Worked example with films that contain mercury and their work function and density of states near the Fermi level

In this example we computed the work function and density of states near the Fermi level of 12 films that contain mercury. Every calculation used r2SCAN and was run in VASP. All structures had been relaxed with PBEsol before we ran the calculations described here.

```
crystal,crystal structure,film,work function (eV),DOS within 0.2 eV of the Fermi level (states/eV per atom)
Mg2Hg(100),Pnma,12.2 Å,3.629,0.3
K2AuHg3(110),–,"9 Å, Au at the surface",3.034,0.3
LiAu2Hg(0001),–,"7 Å, Au at the surface",4.294,0.3
Li4Cd2AgHg(110),–,"9 Å, Hg at the surface",3.860,0.4
In3Hg2Sn5Bi5(100),–,"9 Å, Hg at the surface",4.103,0.4
Ti3Au4Hg2(001),–,"13 Å, Hg at the surface",4.472,0.5
K5In2Hg8(110),–,"11 Å, In at the surface",3.144,0.5
CaHg(110),–,"10 Å, Hg at the surface",3.254,0.7
Ca2CdHg(110),–,"10 Å, Cd at the surface",3.301,0.7
La3Cd4Hg2(11-20),–,"8 Å, Cd at the surface",3.757,0.8
LaHg2(11-20),–,"8 Å, Hg at the surface",3.856,0.9
La3Cu4Hg2(11-20),–,"8 Å, Cu at the surface",3.182,0.9
```

The work function was largest for Ti3Au4Hg2(001) at 4.472 eV and smallest for K2AuHg3(110) at 3.034 eV. In this set of crystals, the work function told us little about the density of states near the Fermi level. We saw no clear pattern between them. Two crystals with nearly equal work function were Li4Cd2AgHg(110) and LaHg2(11-20) (3.860 eV and 3.856 eV). Even so, the density of states near the Fermi level of Li4Cd2AgHg(110) was 0.4 states/eV per atom and that of LaHg2(11-20) was 0.9 states/eV per atom.